None of the values in this table are measured. The Young's modulus, Debye temperature and density of these 13 crystals of space group P-6m2 come from PBEsol calculations carried out in the unnamed code.

```json
[
  {"crystal": "RbKBa6", "Young's modulus (GPa)": 8.4, "elastic Debye temperature (K)": 85.05, "density (g/cm³)": 3.129},
  {"crystal": "BaBi", "Young's modulus (GPa)": 35.0, "elastic Debye temperature (K)": 135.32, "density (g/cm³)": 6.552},
  {"crystal": "Ni2SnBi", "Young's modulus (GPa)": 134.1, "elastic Debye temperature (K)": 283.03, "density (g/cm³)": 10.434},
  {"crystal": "In2Ni3Sn", "Young's modulus (GPa)": 152.5, "elastic Debye temperature (K)": 338.55, "density (g/cm³)": 8.659},
  {"crystal": "ThLuAl6", "Young's modulus (GPa)": 120.8, "elastic Debye temperature (K)": 346.03, "density (g/cm³)": 6.008},
  {"crystal": "TaRuGe", "Young's modulus (GPa)": 250.6, "elastic Debye temperature (K)": 363.80, "density (g/cm³)": 13.035},
  {"crystal": "WP2", "Young's modulus (GPa)": 215.6, "elastic Debye temperature (K)": 415.40, "density (g/cm³)": 8.417},
  {"crystal": "HfAlWC", "Young's modulus (GPa)": 293.6, "elastic Debye temperature (K)": 434.83, "density (g/cm³)": 11.548},
  {"crystal": "Fe3Ge2", "Young's modulus (GPa)": 201.2, "elastic Debye temperature (K)": 440.36, "density (g/cm³)": 8.000},
  {"crystal": "HfTaAlC", "Young's modulus (GPa)": 293.9, "elastic Debye temperature (K)": 441.35, "density (g/cm³)": 10.999},
  {"crystal": "PtRu5", "Young's modulus (GPa)": 437.0, "elastic Debye temperature (K)": 480.91, "density (g/cm³)": 14.230},
  {"crystal": "Ta3V2N5", "Young's modulus (GPa)": 614.0, "elastic Debye temperature (K)": 703.69, "density (g/cm³)": 12.115},
  {"crystal": "Nb2Mo3N5", "Young's modulus (GPa)": 507.7, "elastic Debye temperature (K)": 726.93, "density (g/cm³)": 8.850}
]
```

The highest density in the table belongs to PtRu5, at 14.230 g/cm³, and the lowest to RbKBa6, at 3.129 g/cm³. A higher Young's modulus usually goes with a higher density in this table. This is a tendency, and it has exceptions. A counterexample is Nb2Mo3N5, which has a higher Young's modulus than TaRuGe (507.7 GPa against 250.6 GPa) and still a density that is lower (8.850 g/cm³ against 13.035 g/cm³). Another pair that goes against the trend is WP2 and Ni2SnBi. The Young's modulus of WP2 is higher, 215.6 GPa versus 134.1 GPa, but its density of 8.417 g/cm³ is lower than the 10.434 g/cm³ of Ni2SnBi.